### Values of Poisson's ratio, Young's modulus, maximum zone-centre phonon frequency without LO shift and mean nearest-neighbour distance for crystals that contain selenium

The table lists 12 crystals that contain selenium together with their Poisson's ratio, Young's modulus, maximum zone-centre phonon frequency without LO shift and mean nearest-neighbour distance. All values were calculated with Stillinger-Weber in LAMMPS.

| crystal | structure | Poisson's ratio | Young's modulus (GPa) | max. phonon at Γ, no LO shift (cm⁻¹) | mean nearest-neighbour distance (Å) |
|---|---|---|---|---|---|
| Cd5SeS4 | Cm | 0.230 | 97 | 377.6 | 2.53 |
| Cd2SeS | P-4m2 | 0.240 | 89 | 368.1 | 2.56 |
| Zn2TeSe | P-4m2 | 0.315 | 83 | 313.6 | 2.52 |
| Cd5TeSeS3 | R3m | 0.255 | 81 | 367.1 | 2.56 |
| Cd5TeSe2S2 | Imm2 | 0.256 | 79 | 360.9 | 2.58 |
| Zn2Cd2TeSe3 | Cm | 0.293 | 75 | 307.4 | 2.54 |
| CdHg3SeS3 | Amm2 | 0.318 | 69 | 350.6 | 2.54 |
| Cd6Te3Se2S | Pm | 0.278 | 64 | 346.7 | 2.64 |
| ZnHgSe2 | Pna2_1 | 0.327 | 60 | 316.2 | 2.50 |
| ZnCd3Te3Se | R3m | 0.300 | 58 | 266.1 | 2.62 |
| ZnCd4Te4Se | R3m | 0.300 | 56 | 264.1 | 2.70 |
| Hg5TeSe4 | Imm2 | 0.341 | 47 | 213.8 | 2.65 |

The highest Poisson's ratio in this set belongs to Hg5TeSe4, and the lowest Poisson's ratio belongs to Cd5SeS4. Their values are 0.341 and 0.230. The Poisson's ratio and the maximum zone-centre phonon frequency without LO shift tend to move in opposite directions. A crystal with a higher Poisson's ratio usually has a lower maximum zone-centre phonon frequency without LO shift. Not every pair fits. Compare CdHg3SeS3 (Poisson's ratio 0.318, maximum zone-centre phonon frequency without LO shift 350.6 cm⁻¹) with Zn2Cd2TeSe3 (Poisson's ratio 0.293, maximum zone-centre phonon frequency without LO shift 307.4 cm⁻¹). The Poisson's ratio is higher for CdHg3SeS3, and yet the maximum zone-centre phonon frequency without LO shift is higher. ZnHgSe2 and ZnCd4Te4Se also go against the tendency. With 0.327, the Poisson's ratio of ZnHgSe2 is higher than the 0.300 of ZnCd4Te4Se. Its maximum zone-centre phonon frequency without LO shift, however, is higher, at 316.2 cm⁻¹ compared with 264.1 cm⁻¹. Of the crystals in the table, 3 contain mercury. These have a mean Poisson's ratio of 0.329. The other crystals have a mean of 0.274.